## Table of work function, maximum atomic spin moment and density of states near the Fermi level for films that contain silicon

The table lists the work function, maximum atomic spin moment and density of states near the Fermi level of 13 films that contain silicon, which we calculate with PBEsol in VASP. We relax the crystal structures with PBE before these calculations.

```
crystal          crystal structure                    film  work function (eV)  max. spin moment of an atom (μB)  DOS within 0.2 eV of the Fermi level (states/eV per atom)
MnAlNiSi(110)                F-43m                   8.0 Å                 4.7                               3.1                                                        0.4
Mn2SiGe(001)                  P2_1                  13.8 Å                 4.3                               2.8                                                        0.8
MnSi(001)                    P2_13                   4.5 Å                 4.5                               2.8                                                        0.7
Fe3Si(110)                   Fm-3m                   4.0 Å                 4.7                               2.7                                                        1.1
FeCoNi2Si4(110)                  –  9 Å, Fe at the surface                 4.9                               1.3                                                        0.7
LaCeAl2Si2(010)               Imm2                   4.3 Å                 3.1                               0.9                                                        1.6
FeSi(10-10)              NiAs type                   4.8 Å                 4.7                               0.6                                                        1.0
CoSi(110)                CsCl type                  13.8 Å                 4.9                               0.6                                                        0.7
Co2WSi3(111)                     –  12 Å, W at the surface                 4.4                               0.2                                                        0.5
HfCoNiSi2(100)               I-4m2                   5.6 Å                 4.7                               0.2                                                        1.0
CoMoSi(110)           half-Heusler                   3.9 Å                 4.7                               0.2                                                        1.1
CoPtSi2(010)                     –  7 Å, Co at the surface                 4.8                               0.1                                                        0.6
La2Ni2SiC3(010)                  –  9 Å, Si at the surface                 4.2                               0.1                                                        0.6
```

We find no clear link between density of states near the Fermi level and maximum atomic spin moment here. We split the table into the 3 crystals that contain manganese and the others. The mean maximum atomic spin moment is 2.9 μB for the first group and 0.7 μB for the second.